I calculated the elastic constant C33, elastic constant C12 and lattice parameter a for 14 crystals of space group P3m1 that contain sulfur with SevenNet-l3i5, using SevenNet 0.13.0, and put the results in the table below.

| crystal | C33 (GPa) | C12 (GPa) | a (Å) |
|---|---|---|---|
| Cd6TeSe2S3 | 76 | 39.2 | 4.337 |
| Zn2CdHgS4 | 109 | 47.1 | 4.025 |
| Mg6TeS5 | 83 | 42.6 | 4.119 |
| Cd6TeS5 | 79 | 42.1 | 4.270 |
| ZnCd5Se3S3 | 87 | 41.1 | 4.231 |
| Cd4SeS3 | 82 | 43.5 | 4.248 |
| Cd2Hg2SeS3 | 77 | 42.2 | 4.273 |
| Zn6TeS5 | 115 | 49.9 | 3.928 |
| ZnCuS2 | 117 | 65.3 | 3.742 |
| NaAlS2 | 55 | 29.5 | 3.875 |
| Zn2Cd2SeS3 | 108 | 44.8 | 4.052 |
| Mg2Zn2SeS3 | 100 | 45.2 | 3.993 |
| NaLiAl2S4 | 55 | 33.7 | 3.836 |
| MnCd4S5 | 86 | 48.1 | 4.165 |

Going up in elastic constant C33, the elastic constant C12 mostly goes up as well: a higher elastic constant C33 tends to come with a higher elastic constant C12. ZnCd5Se3S3 and Cd4SeS3 go against it. The elastic constant C33 of ZnCd5Se3S3 is higher than that of Cd4SeS3 (87 GPa and 82 GPa), but the elastic constant C12 of ZnCd5Se3S3 is lower: 41.1 GPa compared with 43.5 GPa. A similar elastic constant C33 doesn't mean a similar elastic constant C12 here. Zn6TeS5 and ZnCuS2 have 115 GPa and 117 GPa, but 49.9 GPa and 65.3 GPa.

Whether each of these crystals can actually be made isn't something these calculations reveal, and some of them exist only on paper.